This table contains minimum direct gaps of 14 crystals that contain caesium, computed at the SCAN level with VASP 6.6.1. All structures had previously been relaxed using PBE. Unlike the other columns, the mean atomic mass follows from the formula alone.

```
crystal               mean atomic mass (u)  minimum direct gap (eV)
CsLiBr2 (P4/nmm)                        75                      5.1
CsScHf2O6 (P4/mmm)                      63                      2.4
CsLaHf2O6 (P4/mmm)                      72                      3.9
CsKBr2 (R-3m)                           83                      4.8
Cs2HgO2 (I4/mmm)                       100                      2.5
Cs2Pb2Br3Cl3 (P-4m2)                   103                      2.3
CsAlO2 (Fd-3m)                          48                      5.0
CsCuAuBr3 (Ama2)                       106                      1.2
Cs2Au2I3Cl3 (Fmm2)                     115                      1.3
Cs4NbInBr12 (R-3m)                      94                      0.8
CsCl (rock salt)                        84                      5.4
CsCuAuI3 (Ama2)                        129                      1.2
CsGaS2 (C2/c)                           67                      3.5
CsNaCl2 (R-3m)                          57                      5.2
```

Crystals with a larger minimum direct gap mostly have a lower mean atomic mass. An exception is seen for CsCl and CsScHf2O6: CsCl has the larger minimum direct gap of the two (5.4 eV against 2.4 eV), yet its mean atomic mass is higher (84 u against 63 u).